The table below gives the minimum direct gap and density of 12 crystals of three elements. All values were obtained from rVV10 calculations carried out in VASP.

\begin{tabular}{lrr}
\hline
crystal & minimum direct gap (eV) & density (g/cm³) \\
\hline
AlBN2 (C2/m) & 2.818 & 2.390 \\
LiNO3 (R3m) & 2.313 & 2.100 \\
MgPbSe2 (P3m1) & 1.420 & 4.917 \\
MgZn3O4 (R-3m) & 1.332 & 5.813 \\
SiSeS (P3m1) & 1.306 & 3.762 \\
H2C3S2 (P2\_1/c) & 1.228 & 1.805 \\
BaSiO3 (cubic perovskite) & 0.983 & 6.231 \\
W4TeS7 (P3m1) & 0.793 & 7.715 \\
LiAsO3 (R3m) & 0.760 & 2.937 \\
Sn4TeS7 (P3m1) & 0.720 & 4.686 \\
GaInP2 (P-4m2) & 0.519 & 4.295 \\
Ca2Al2Se5 (P-3m1) & 0.501 & 3.659 \\
\hline
\end{tabular}

The largest minimum direct gap in the table is that of AlBN2 (2.818 eV), and the smallest is that of Ca2Al2Se5 (0.501 eV). For the crystals in the table, the density and the minimum direct gap appear to be unrelated.